The table lists the lattice parameter c and density of states near the Fermi level of 6 crystals of the CdI2 type, calculated with AM05 in VASP 6.6.1. Mean atomic masses are taken from the formula and were not calculated.

```json
[
  {"crystal": "TaRe2", "mean atomic mass (u)": 184.5, "c (Å)": 2.75, "DOS within 0.2 eV of the Fermi level (states/eV per atom)": 0.758},
  {"crystal": "Al2Au", "mean atomic mass (u)": 83.6, "c (Å)": 6.16, "DOS within 0.2 eV of the Fermi level (states/eV per atom)": 0.253},
  {"crystal": "TaMo2", "mean atomic mass (u)": 124.3, "c (Å)": 2.77, "DOS within 0.2 eV of the Fermi level (states/eV per atom)": 0.500},
  {"crystal": "Mo2C", "mean atomic mass (u)": 68.0, "c (Å)": 4.62, "DOS within 0.2 eV of the Fermi level (states/eV per atom)": 0.467},
  {"crystal": "In2Au", "mean atomic mass (u)": 142.2, "c (Å)": 6.37, "DOS within 0.2 eV of the Fermi level (states/eV per atom)": 0.348},
  {"crystal": "Ga2Au", "mean atomic mass (u)": 112.1, "c (Å)": 6.03, "DOS within 0.2 eV of the Fermi level (states/eV per atom)": 0.289}
]
```

The lattice parameter c tends to be smaller where the density of states near the Fermi level is higher. Compare In2Au and Al2Au: the density of states near the Fermi level is 0.348 states/eV per atom against 0.253 states/eV per atom, the lattice parameter c 6.37 Å against 6.16 Å, so In2Au combines a higher density of states near the Fermi level with a lattice parameter c that is larger. The 3 crystals that contain gold have a mean lattice parameter c of 6.19 Å, the others one of 3.38 Å.